Computed maximum atomic spin moment and density of crystals of space group Pmm2

Listed below are 10 crystals of space group Pmm2 with their maximum atomic spin moment and density, all calculated with PBEsol in VASP.

<table>
<tr><th>crystal</th><th>max. spin moment of an atom (μB)</th><th>density (g/cm³)</th></tr>
<tr><td>GaCuSn2O6</td><td>0.145</td><td>6.515</td></tr>
<tr><td>Co2NiPtSi4</td><td>0.303</td><td>8.414</td></tr>
<tr><td>Ni6CuAu5</td><td>0.326</td><td>12.931</td></tr>
<tr><td>Ti2TaVO8</td><td>1.298</td><td>3.683</td></tr>
<tr><td>Fe4TeSe3</td><td>1.867</td><td>7.944</td></tr>
<tr><td>CrFePdPt</td><td>2.813</td><td>12.675</td></tr>
<tr><td>MnFe3CoNi3</td><td>2.935</td><td>8.658</td></tr>
<tr><td>Fe2PdPt</td><td>2.976</td><td>12.917</td></tr>
<tr><td>FeCoPt2</td><td>3.012</td><td>15.927</td></tr>
<tr><td>MnFe2Ni5Pt4</td><td>3.446</td><td>13.807</td></tr>
</table>

Values of maximum atomic spin moment range from 0.145 μB for GaCuSn2O6 up to 3.446 μB for MnFe2Ni5Pt4. As a rule, though not always, the entries with a larger maximum atomic spin moment also show a higher density. MnFe3CoNi3 and Ni6CuAu5 run against this tendency: MnFe3CoNi3 has the larger maximum atomic spin moment of the two (2.935 μB against 0.326 μB), yet its density is lower (8.658 g/cm³ against 12.931 g/cm³). Of the entries, 6 contain iron. Their mean maximum atomic spin moment is 2.841 μB, against 0.518 μB for the remainder.